### Table of minimum direct gap, ionisation energy and electron affinity for films with (001) faces

Here are calculated minimum direct gap, ionisation energy and electron affinity for 18 films with (001) faces. The calculations were done with PBE in GPAW 26.7.0. I used structures that had already been relaxed with PBEsol.

| crystal | crystal structure | film | minimum direct gap (eV) | ionisation energy (eV) | electron affinity (eV) |
|---|---|---|---|---|---|
| RbLiF2(001) | C2/c | 11.6 Å | 5.2 | 6.03 | 0.89 |
| Li2CO3(001) | C2/c | 11.2 Å | 5.2 | 6.07 | 1.02 |
| BaLaYHfO6(001) | – | 9 Å, Y at the surface | 3.3 | 4.78 | 1.54 |
| ZrHfO4(001) | P2_1 | 10.5 Å | 2.2 | 3.78 | 1.57 |
| HfO2(001) | rutile | 8.0 Å | 3.3 | 5.21 | 2.00 |
| ZrO2(001) | I4_1/amd | 8.0 Å | 3.4 | 5.94 | 2.62 |
| AlHO2(001) | Pa-3 | 9.5 Å | 4.3 | 6.93 | 2.65 |
| AgAsO2(001) | C2 | 6.3 Å | 2.3 | 5.04 | 2.79 |
| Sb2O3(001) | Pccn | 10.8 Å | 2.0 | 4.97 | 3.11 |
| HfTiO4(001) | P2/c | 5.0 Å | 2.7 | 5.97 | 3.23 |
| CO2(001) | P4_12_12 | 7.0 Å | 5.6 | 8.64 | 3.23 |
| CaTiO3(001) | Pnma | 10.7 Å | 2.8 | 6.13 | 3.33 |
| Si3Ge(001) | P2/m | 6.7 Å, H-capped | 1.2 | 4.52 | 3.37 |
| PbTe(001) | rock salt | 12.9 Å | 1.0 | 4.51 | 3.49 |
| SiGeSn(001) | C2/m | 10.6 Å, H-capped | 0.9 | 4.55 | 3.65 |
| Hf2SeO3(001) | – | 10 Å, Se at the surface | 2.0 | 6.18 | 4.14 |
| TiO2(001) | I4_1/amd | 7.2 Å | 1.9 | 6.21 | 4.61 |
| SnO2(001) | rutile | 4.8 Å | 0.8 | 6.20 | 5.66 |

The largest electron affinity in the table belongs to SnO2(001) (5.66 eV), the smallest to RbLiF2(001) (0.89 eV). I see a general tendency for a larger electron affinity to go with a smaller minimum direct gap. One exception is CO2(001): its electron affinity is larger than that of ZrHfO4(001) (3.23 eV against 1.57 eV), yet its minimum direct gap is larger (5.6 eV against 2.2 eV).